# Calculated Debye temperature, entropy at 298 K and lattice parameter a for crystals of space group Im-3m that contain ruthenium

The table lists the Debye temperature, entropy at 298 K and lattice parameter a of 7 crystals of space group Im-3m that contain ruthenium, calculated with PET-OMAD-S in UPET 0.3.1.

```
crystal   elastic Debye temperature (K)  entropy at 298 K (J/(K·mol of atoms))  a (Å)
Al4Co3Ru                          611.3                                     22   5.73
RuOs3Si4                          450.4                                     26   5.86
Al4Ru3Os                          462.2                                     26   5.96
Ti4BeRu3                          465.2                                     26   6.05
ScTi3Ru4                          444.0                                     27   6.14
Sc3TiRu4                          364.1                                     30   6.26
Sc3ZrRu4                          356.4                                     31   6.35
```

Crystals with a higher entropy at 298 K mostly showed a lower Debye temperature. The highest Debye temperature in the table was found for Al4Co3Ru, at 611.3 K, and the lowest for Sc3ZrRu4, at 356.4 K. The mean Debye temperature was 388.2 K among the 3 crystals that contain scandium and 497.3 K among the others.